# A table of computed lattice parameter a and density for crystals of the CsCl type

We calculated the lattice parameter a and density of 15 crystals of the CsCl type with SevenNet-0. The runs were done in SevenNet 0.13.0. The table below collects the results.

```
crystal  a (Å)  density (g/cm³)
PbBi      4.00            10.78
PrMg      3.92             4.57
AlSn      3.57             5.31
LuAu      3.53            14.02
ScAg      3.45             6.20
ScPt      3.31            11.01
MnAu      3.23            12.43
PtSi      3.08            12.63
AlPd      3.08             7.59
MnZn      3.01             7.33
CoPd      3.00            10.18
AlCu      2.99             5.65
TiCo      2.98             6.71
ZnCu      2.96             8.25
VMn       2.88             7.38
```

The lattice parameter a reaches its maximum of 4.00 Å for PbBi. Its minimum, 2.88 Å, belongs to VMn. The table gives no clear link between the lattice parameter a and the density.